This table holds the work function and maximum atomic spin moment of 13 films that contain vanadium, calculated with PBEsol in VASP.

\begin{tabular}{lrrrr}
\hline
crystal & crystal structure & film & work function (eV) & max. spin moment of an atom (μB) \\
\hline
V3CuRu2(110) & – & 13 Å, Cu at the surface & 4.468 & 1.2 \\
TiVMnCo(110) & P4mm & 8.2 Å & 4.539 & 0.0 \\
V2Cr3B10(11-20) & – & 7 Å, V at the surface & 5.322 & 0.5 \\
V5Se2O8(100) & – & 11 Å, Se at the surface & 5.122 & 1.3 \\
Zr2VCN2(010) & Imm2 & 6.7 Å & 3.092 & 0.9 \\
Hf3V2Ni5Si5(110) & – & 10 Å, V at the surface & 4.681 & 1.1 \\
HfVO4(010) & Cmmm & 9.9 Å & 4.917 & 1.3 \\
V3CoRu2(110) & – & 13 Å, Co at the surface & 4.347 & 1.0 \\
NbVSe4(100) & Cmmm & 4.3 Å & 5.100 & 0.2 \\
VGeSn(010) & Fdd2 & 9.0 Å & 4.332 & 1.7 \\
VO2(100) & rutile & 6.8 Å & 5.712 & 1.4 \\
VFe(110) & CsCl type & 4.0 Å & 4.693 & 0.2 \\
BaSrVO4(001) & – & 13 Å, Ba at the surface & 1.137 & 0.7 \\
\hline
\end{tabular}

VGeSn(010) has the largest maximum atomic spin moment in the table, 1.7 μB, and TiVMnCo(110) has the smallest maximum atomic spin moment, 0.0 μB. There is no clear tendency linking work function and maximum atomic spin moment among these entries. Similar work function does not mean similar maximum atomic spin moment here: V5Se2O8(100) (5.122 eV, 1.3 μB) and NbVSe4(100) (5.100 eV, 0.2 μB).